### Volume per atom and density of crystals that contain phosphorus

Below are SevenNet-0+D3(BJ) values of volume per atom and density for 14 crystals that contain phosphorus, obtained with SevenNet. The column of mean atomic mass follows directly from each formula.

| crystal | volume per atom (Å³) | density (g/cm³) | mean atomic mass (u) |
|---|---|---|---|
| Li3PS4 (I-42m) | 18.52 | 2.02 | 23 |
| AsPO4 (Pnma) | 12.96 | 3.63 | 28 |
| GaAlP2 (P3m1) | 20.20 | 3.26 | 40 |
| AlGa3P4 (P-43m) | 20.17 | 3.70 | 45 |
| Al2GaAs2P (P3m1) | 21.88 | 3.85 | 51 |
| AlInP2 (P-4m2) | 22.73 | 3.72 | 51 |
| MgSnP2 (I-42d) | 24.64 | 3.45 | 51 |
| AlGaIn2AsP3 (Pmm2) | 23.30 | 4.40 | 62 |
| LaZnPO (P4/nmm) | 17.46 | 5.97 | 63 |
| Al4Sb3P (P-4m2) | 26.44 | 3.96 | 63 |
| Zn2PI (R3m) | 25.74 | 4.66 | 72 |
| Cd2PCl (P3m1) | 28.09 | 4.30 | 73 |
| InP (zinc blende) | 25.53 | 4.74 | 73 |
| Sr2ZnBiP (P2_1/m) | 30.29 | 5.27 | 96 |

The density is highest for LaZnPO, at 5.97 g/cm³, and lowest for Li3PS4, at 2.02 g/cm³. Where the density is higher, the mean atomic mass is usually higher too.

Counter to this, the mean atomic mass of LaZnPO (63 u) is lower than that of Cd2PCl (73 u), although LaZnPO has the higher density (5.97 g/cm³ against 4.30 g/cm³). The lower density of Cd2PCl relative to LaZnPO, despite heavier atoms, follows from its larger volume per atom: 28.09 Å³ against 17.46 Å³. A mean density of 5.30 g/cm³ holds for the 3 crystals that contain zinc, compared with 3.73 g/cm³ for the others. Whether every one of these crystals can be made is not shown by these calculations. Some exist only on paper.